## Calculated defect formation energy and density of states near the Fermi level of point defects in crystals that contain carbon

The following table gives defect formation energy and density of states near the Fermi level for each of 21 point defects in crystals that contain carbon, as calculated at the PBE level in Quantum ESPRESSO.

```
crystal	crystal structure	defect	defect formation energy (eV)	DOS within 0.4 eV of the Fermi level (states/eV per atom)
Si2GeC	R3m	Ge-on-C antisite, cell of 28 atoms	-1.02	0.086
Si4Ge3C	P-43m	C-on-Ge antisite, cell of 32 atoms	0.82	0.111
ZrHfAl4C5	R3m	Hf-on-Al antisite (site 2 of 4), cell of 33 atoms	-0.45	0.113
Ga2CO	P3m1	O vacancy, cell of 35 atoms	4.23	0.178
Si4GeSnC4	P3m1	Si vacancy (site 3 of 4), cell of 29 atoms	5.61	0.237
ZrHfCN	R3m	Hf-on-Zr antisite, cell of 28 atoms	-0.07	0.238
Hf4TiCN4	R3m	C-on-N antisite (site 4 of 4), cell of 30 atoms	1.28	0.262
Hf5CN4	I4/m	H interstitial, cell of 31 atoms	1.55	0.271
Ti4C3N	R-3m	C vacancy (site 2 of 2), cell of 31 atoms	1.01	0.278
Ti2CN	P4/mmm	Ti vacancy (next to 4 C and 2 N), cell of 31 atoms	6.35	0.287
Ti4CN3	Cmmm	Ti vacancy (next to 2 C and 4 N), cell of 31 atoms	4.66	0.308
NbMoCN	P3m1	N-on-C antisite, cell of 36 atoms	-0.65	0.355
Hf2Ti2CN3	R-3m	C vacancy, cell of 31 atoms	1.95	0.365
HfTi3CN3	R3m	N-on-C antisite, cell of 32 atoms	-1.58	0.375
TaNbC2	P-6m2	H interstitial, cell of 37 atoms	1.06	0.388
Ti4AlInC2	P-6m2	Al-on-Ti antisite (site 1 of 2), cell of 32 atoms	1.86	0.396
Nb2VCN2	I4/mmm	Nb vacancy, cell of 29 atoms	1.22	0.446
TiNbAlC	P-3m1	Al vacancy, cell of 31 atoms	3.12	0.472
Ti4Mo4C5	Cm	Ti vacancy (site 1 of 3), cell of 25 atoms	4.60	0.557
Nb4C3N	Fmm2	C vacancy (site 2 of 2), cell of 23 atoms	0.94	0.598
TiMoC	P3m1	Mo vacancy, cell of 26 atoms	3.96	0.622
```

In this table, the defect formation energy and the density of states near the Fermi level show no clear relation to each other. Of all entries, the Ge-on-C antisite in Si2GeC shows the lowest density of states near the Fermi level, 0.086 states/eV per atom, and the Mo vacancy in TiMoC the highest, 0.622 states/eV per atom. Averaged over the 3 crystals that contain germanium, the density of states near the Fermi level is 0.145 states/eV per atom. For the remaining crystals the average is 0.362 states/eV per atom.

The defects are neutral, and their energies refer to atoms exchanged with the pure elements.